**A table of crystals of space group R3m with their effective electron mass, effective hole mass, elastic constant C11 and band gap**

Here are 16 crystals of space group R3m together with their effective electron mass, effective hole mass, elastic constant C11 and band gap. These values are calculated, not measured: the method is PBEsol, and the program is the unnamed code.

| crystal | electron mass (mₑ) | hole mass (mₑ) | C11 (GPa) | band gap (eV) |
|---|---|---|---|---|
| Cs2TiBr3Cl3 | 2.247 | 1.05 | 20.2 | 1.64 |
| Rb4CdAsP | 0.243 | 1.82 | 25.9 | 0.58 |
| K2BrClO6 | 0.984 | 1.98 | 39.9 | 4.32 |
| Mg4ZnCd3Te8 | 0.108 | 0.26 | 61.6 | 1.26 |
| MgPb3Te2Se2 | 0.196 | 0.15 | 80.3 | 0.42 |
| Zn5Cd2Se7 | 0.079 | 0.28 | 90.4 | 0.74 |
| Mg2Zn2CdS5 | 0.194 | 0.56 | 95.7 | 1.71 |
| Al7Sb3As4 | 0.108 | 0.26 | 112.7 | 0.49 |
| Zn3HgSeS3 | 0.106 | 0.27 | 113.2 | 0.98 |
| Ga2In5P7 | 0.066 | 0.15 | 122.9 | 0.58 |
| Zr2AuRhSn2 | 0.970 | 0.57 | 216.0 | 0.93 |
| ZrHfSn2O6 | 0.396 | 0.89 | 235.7 | 2.67 |
| ScZnInO4 | 0.259 | 1.90 | 249.2 | 1.80 |
| Y2ScGaN4 | 0.290 | 0.58 | 324.1 | 0.50 |
| ZrHf2N4 | 0.240 | 0.62 | 356.1 | 0.66 |
| Sc3AlInN5 | 0.455 | 0.64 | 413.4 | 0.84 |

Of all the crystals listed, Sc3AlInN5 has the highest elastic constant C11, 413.4 GPa, while Cs2TiBr3Cl3 has the lowest, 20.2 GPa. The elastic constant C11 and the band gap do not seem to follow each other here in any clear way. Among the crystals, 3 contain nitrogen. Their elastic constant C11 averages 364.5 GPa, and that of the other crystals averages 112.6 GPa.

With PBEsol, calculated band gaps usually come out smaller than the measured ones.